Density of states near the Fermi level and maximum atomic spin moment of single layers

Below are 6 single layers with their density of states near the Fermi level and maximum atomic spin moment. All values were calculated in FLEUR at the LDA level. Structures were relaxed beforehand with rev-vdW-DF2.

| crystal | DOS within 0.2 eV of the Fermi level (states/eV per atom) | max. spin moment of an atom (μB) |
|---|---|---|
| CrPI | 0.69 | 2.1 |
| CrTe2 | 0.75 | 2.5 |
| FeBi2Se4 | 0.70 | 3.3 |
| FeI2 | 1.30 | 3.4 |
| FeBr2 | 1.02 | 3.4 |
| FeCl2 | 0.83 | 3.5 |

Of all entries, FeI2 shows the highest density of states near the Fermi level (1.30 states/eV per atom) and CrPI the lowest (0.69 states/eV per atom). In crystals whose density of states near the Fermi level is higher, the maximum atomic spin moment is mostly larger. The trend fails for FeI2 and FeCl2. Although the density of states near the Fermi level of FeI2 is higher (1.30 states/eV per atom, against 0.83 states/eV per atom), its maximum atomic spin moment is smaller, at 3.4 μB against 3.5 μB. Matching density of states near the Fermi level does not mean matching maximum atomic spin moment here. CrPI (0.69 states/eV per atom) has a maximum atomic spin moment of 2.1 μB, FeBi2Se4 (0.70 states/eV per atom) one of 3.3 μB.